Computed outward shift of the neighbours, maximum shift of a host atom and maximum gap near the Fermi level across point defects in crystals that contain bromine

For 12 point defects in crystals that contain bromine, the outward shift of the neighbours, maximum shift of a host atom and maximum gap near the Fermi level were calculated with PBEsol using VASP, and the results are collected in the following table.

| crystal | crystal structure | defect | mean outward shift of neighbours (Å) | max. shift of a host atom (Å) | max. gap near the Fermi level (eV) |
|---|---|---|---|---|---|
| Cs2BrCl | P4/mmm | Cl-on-Br antisite, cell of 32 atoms | 0.0 | 0.044 | 4.7 |
| Cs2Mg2I3Br3 | P-6m2 | Cs vacancy (site 1 of 2), cell of 29 atoms | 0.1 | 0.136 | 3.7 |
| Ca2BrN | R-3m | Ca vacancy, cell of 27 atoms | 0.2 | 0.231 | 2.3 |
| Mg4AsBr3Cl2 | P-62m | Br-on-Cl antisite, cell of 30 atoms | 0.1 | 0.105 | 2.0 |
| Na3BrCl2 | I4/mmm | Cl vacancy, cell of 29 atoms | 0.0 | 0.047 | 3.5 |
| Cs5Br2Cl3 | Cmmm | Br-on-Cl antisite (site 2 of 2), cell of 30 atoms | 0.0 | 0.053 | 4.7 |
| Li3BrO | Pm-3m | O vacancy, cell of 39 atoms | 0.1 | 0.090 | 2.6 |
| Li6BrClO2 | P4/mmm | Cl-on-Br antisite, cell of 40 atoms | 0.0 | 0.035 | 4.5 |
| Rb2IBr | P4/mmm | Br-on-I antisite, cell of 32 atoms | -0.1 | 0.100 | 3.9 |
| Hg3Te2Br2 | I2_13 | Br-on-Te antisite, cell of 28 atoms | 0.3 | 0.489 | 1.4 |
| CsRbSnBr6 | F-43m | Sn vacancy, cell of 35 atoms | -0.1 | 0.759 | 0.4 |
| LiBr | I4/mmm | Br vacancy, +2% biaxial strain in the (001) plane, cell of 31 atoms | 0.0 | 0.098 | 3.4 |

- In most cases, a crystal with a larger maximum shift of a host atom has a smaller maximum gap near the Fermi level.
- The Cs vacancy in Cs2Mg2I3Br3 and the O vacancy in Li3BrO run against this tendency: the maximum shift of a host atom of the Cs vacancy in Cs2Mg2I3Br3 is larger (0.136 Å against 0.090 Å), yet its maximum gap near the Fermi level is larger (3.7 eV against 2.6 eV).
- Further, the maximum gap near the Fermi level of the Br-on-I antisite in Rb2IBr (3.9 eV) is larger than that of the Cl vacancy in Na3BrCl2 (3.5 eV), even though the Br-on-I antisite in Rb2IBr has the larger maximum shift of a host atom of the two, with 0.100 Å against 0.047 Å.
- Averaged over the 5 crystals that contain chlorine, the maximum gap near the Fermi level is 3.9 eV. For the remaining crystals the mean is 2.5 eV.